Using Stillinger-Weber in LAMMPS, we calculated the volume per atom, shear modulus, transverse speed of sound and Poisson's ratio of 14 crystals that contain sulfur, and the results are listed below.

```
crystal               volume per atom (Å³)  shear modulus (GPa)  transverse speed of sound (km/s)  Poisson's ratio
Zn4Hg4Se3S5 (Cm)                    23.528                25.70                              2.00             0.33
Zn5CdHg2S8 (Pm)                     21.679                30.84                              2.42             0.34
Zn6Cd6TeSe2S9 (P31m)                23.408                37.33                              2.77             0.28
Zn2Cd4Te4SeS (C2)                   29.355                23.33                              2.03             0.30
ZnCd3HgS5 (Cm)                      23.807                33.31                              2.50             0.28
Zn4CdTe2Se2S (Cm)                   25.376                32.29                              2.45             0.31
HgS (P6_3mc)                        25.127                24.23                              1.78             0.34
CdHg3Te2S2 (Cmm2)                   29.077                18.53                              1.58             0.34
Zn6Te4SeS (P3)                      25.936                30.07                              2.36             0.33
Hg4TeS3 (P3m1)                      26.934                19.12                              1.55             0.35
Zn3Cd2HgS6 (P1)                     22.251                28.69                              2.38             0.32
ZnCd5SeS5 (P31m)                    24.438                39.61                              2.84             0.24
Cd6Te4SeS (P3)                      31.220                23.63                              2.03             0.28
Cd2Hg6Te6SeS (Pm)                   31.764                16.50                              1.48             0.34
```

On the whole, shear modulus and transverse speed of sound go together here: where the shear modulus is higher, the transverse speed of sound is usually higher too. Exceptions exist. Take HgS: its shear modulus, 24.23 GPa, is higher than that of Zn2Cd4Te4SeS, 23.33 GPa. Yet its transverse speed of sound, 1.78 km/s, is lower than that of Zn2Cd4Te4SeS, 2.03 km/s.